Crystals of space group I4/mmm: computed density and volume per atom

Below are the density and volume per atom of 16 crystals of space group I4/mmm. These were computed, not measured. We used PBE as run in VASP. The mean atomic mass came from the formula alone, not from the calculations.

```
crystal,density (g/cm³),volume per atom (Å³),mean atomic mass (u)
NbH8,2.23,8.4,11
Li2Y,2.54,22.4,34
Y2GeS,3.32,35.3,71
Sc2SiF2,3.59,14.4,31
Si3Ge,3.83,17.0,39
SnS3,4.01,22.2,54
CrB3,4.93,7.1,21
SnF3,4.99,14.6,44
SrCo2,5.01,22.7,68
LaO2F2,5.19,13.4,42
Sn3SeS2,5.31,26.0,83
Al4GaRu2,5.67,15.9,54
HfTe2,5.92,40.6,145
Ti2Pd,6.92,16.2,67
Mg2W,6.93,18.6,77
Pb2CO2,8.48,17.9,92
```

Pb2CO2 had the highest density in the table, 8.48 g/cm³. NbH8 had the lowest, 2.23 g/cm³. A higher density generally went with a higher mean atomic mass. This was a tendency, not a strict rule. LaO2F2 went against this. Its density was higher than that of Y2GeS (5.19 g/cm³ against 3.32 g/cm³). Yet its mean atomic mass was lower: 42 u against 71 u. The atoms of Y2GeS were heavier, yet Y2GeS was the less dense crystal. Its atoms took up more room: 35.3 Å³ per atom against 13.4 Å³ for LaO2F2. Density is mean atomic mass over volume per atom. The extra room more than made up for the mass. Ti2Pd was another exception. Its density was higher than that of Sn3SeS2 (6.92 g/cm³ against 5.31 g/cm³). Yet its mean atomic mass was lower than that of Sn3SeS2 (67 u against 83 u). The volume per atom of Sn3SeS2 was 26.0 Å³. For Ti2Pd it was 16.2 Å³. That difference explained the result. Sn3SeS2 had the heavier atoms but was still the less dense of the two, because density is mass per atom over volume per atom.